A comparison of volume per atom and density in crystals of two elements

The table below lists the volume per atom and density of 11 crystals of two elements, calculated with LDA in VASP 6.6.1. The mean atomic mass is determined by the formula of each crystal and is therefore independent of the calculations.

```
crystal	structure	volume per atom (Å³)	density (g/cm³)	mean atomic mass (u)
Na2Cl	R-3m	26.53	1.7	27.14
GaF	zinc blende	20.10	3.7	44.36
NaI	CsCl type	29.99	4.2	74.95
InCu2	P6_3/mmc	14.17	9.4	80.64
Li5Pb3	Fmmm	20.42	6.7	82.04
RuAs2	Pnnm	16.31	8.5	83.64
MgI2	CdI2 type	32.06	4.8	92.70
WB	Cmcm	10.14	15.9	97.33
TiTa	Cmmm	16.55	11.5	114.41
VPt	P4/mmm	13.54	15.1	123.01
CaPb	P4/mmm	27.40	7.5	123.64
```

For most pairs of crystals in the table, the one with the higher density has the smaller volume per atom. An exception is MgI2. Its density (4.8 g/cm³) is higher than that of Na2Cl (1.7 g/cm³), yet its volume per atom, 32.06 Å³, is larger than the 26.53 Å³ of Na2Cl. The atoms of MgI2 are heavier on average than those of Na2Cl, at 92.70 u against 27.14 u. This is why MgI2 has the higher density although its volume per atom is larger. The comparison of CaPb with GaF gives a further exception. With 7.5 g/cm³, the density of CaPb is higher than the 3.7 g/cm³ of GaF, whereas the volume per atom of CaPb, at 27.40 Å³, is larger than that of GaF, at 20.10 Å³. Since the mean atomic mass of CaPb, 123.64 u, exceeds that of GaF, 44.36 u, the density of CaPb is higher despite its larger volume per atom.